Calculated mean nearest-neighbour distance, density and band gap for a set of crystals that contain oxygen

This screening covered 9 crystals that contain oxygen. Their mean nearest-neighbour distance, density and band gap were computed with r2SCAN+rVV10 in the unnamed code and are collected in the table. The mean atomic mass is not a calculated result. It follows directly from the chemical formula.

```
crystal     structure  mean nearest-neighbour distance (Å)  density (g/cm³)  mean atomic mass (u)  band gap (eV)
Ba2ZrSnO6       Fm-3m                                2.242             6.73                 58.06           4.90
Mg3ZnO4          Cmmm                                2.094             4.50                 25.29           4.23
GeO2           P6_222                                1.726             3.57                 34.88           4.03
ZrSn2Pb3O9      P-3m1                                2.193             8.84                 72.95           3.13
HfTiGe2O8        Immm                                1.917             6.67                 41.63           2.02
InCuO2           R-3m                                1.913             6.45                 52.59           0.69
NiO          P4_2/mmc                                1.861             6.49                 37.35           0.00
Ag2O        CdI2 type                                2.301             9.21                 77.25           0.00
ZnO            P4/nmm                                1.988             5.15                 40.69           0.00
```

Set against the mean atomic mass, the band gap of these crystals shows no evident trend.